**Calculated band gap and effective hole mass of crystals that contain lead**

The table lists the band gap and effective hole mass of 8 crystals that contain lead, calculated with PW91 in FLEUR. Structure relaxation was done earlier, with PBEsol.

| crystal | structure | band gap (eV) | hole mass (mₑ) |
|---|---|---|---|
| SrPbF4 | R-3m | 4.635 | 4.699 |
| TaAlPb2O6 | Fm-3m | 2.752 | 0.449 |
| HfTiPb2O6 | Fm-3m | 2.450 | 0.460 |
| SrPbO2 | Pma2 | 1.252 | 0.308 |
| MgZnPbS3 | P3m1 | 0.713 | 0.401 |
| HgPbS2 | P3m1 | 0.697 | 0.662 |
| CdPbSe2 | R-3m | 0.356 | 0.426 |
| KPb2PCl2 | P-6m2 | 0.323 | 0.615 |

No clear trend connects the band gap with the effective hole mass here.